**Crystals of three elements: mean nearest-neighbour distance and minimum direct gap**

The table below lists the mean nearest-neighbour distance and minimum direct gap of 15 crystals of three elements, calculated with vdW-DF-cx in SIESTA.

```
crystal   structure  mean nearest-neighbour distance (Å)  minimum direct gap (eV)
Sc2Br3F3         R3                                 2.27                     3.16
Sr3SiSe        P3m1                                 3.12                     0.63
CdZnS2        P-4m2                                 2.41                     1.57
GeSnO2           Cm                                 2.04                     1.78
Ge2PbTe3       Immm                                 3.01                     0.55
Ba3SeO2      I4/mmm                                 2.71                     1.97
Mg2TeSe       I-42d                                 2.66                     2.51
K2PbO3       Cmc2_1                                 2.32                     1.19
Bi4SeS5      P2_1/m                                 2.75                     0.97
CsSrF3         R-3c                                 2.52                     6.64
AlGa2N3        P3m1                                 1.93                     2.30
Zn2SeS       Pmn2_1                                 2.38                     1.63
Mg4Se3S          Pm                                 2.54                     2.86
K2BrCl         R-3m                                 3.21                     4.82
AlB2N3           Cm                                 1.56                     2.22
```

The mean nearest-neighbour distance ranges from 1.56 Å for AlB2N3 to 3.21 Å for K2BrCl. The minimum direct gap and the mean nearest-neighbour distance do not appear to be related in any clear way for these crystals.